**Computed volume per atom, formation energy and maximum zone-centre phonon frequency without LO shift for a set of crystals that contain iodine**

Below are 9 crystals that contain iodine with their volume per atom, formation energy and maximum zone-centre phonon frequency without LO shift. Every value comes from an r2SCAN+rVV10 calculation in the unnamed plane-wave code.

\begin{tabular}{lrrrr}
\hline
crystal & structure & volume per atom (Å³) & formation energy (eV/atom) & max. phonon at Γ, no LO shift (cm⁻¹) \\
\hline
LaBiI2O2 & P4mm & 25.387 & -2.215 & 452.9 \\
In2ICl & Amm2 & 32.657 & -0.827 & 132.6 \\
Cd2AsI & P3m1 & 33.024 & -0.393 & 215.4 \\
CdPbI4 & P3m1 & 38.840 & -0.982 & 139.3 \\
CdPbI4 & R-3m & 38.856 & -0.982 & 139.3 \\
HgPbI4 & R-3m & 39.080 & -0.776 & 131.3 \\
SnPb2I6 & P-3m1 & 41.769 & -0.937 & 144.4 \\
PbI2 & R-3m & 42.589 & -1.009 & 113.6 \\
Cs2Pb2I3Cl3 & P-4m2 & 43.067 & -1.546 & 219.2 \\
\hline
\end{tabular}

For these crystals, the volume per atom and the maximum zone-centre phonon frequency without LO shift appear unrelated. Of all entries, Cs2Pb2I3Cl3 shows the largest volume per atom and LaBiI2O2 the smallest volume per atom.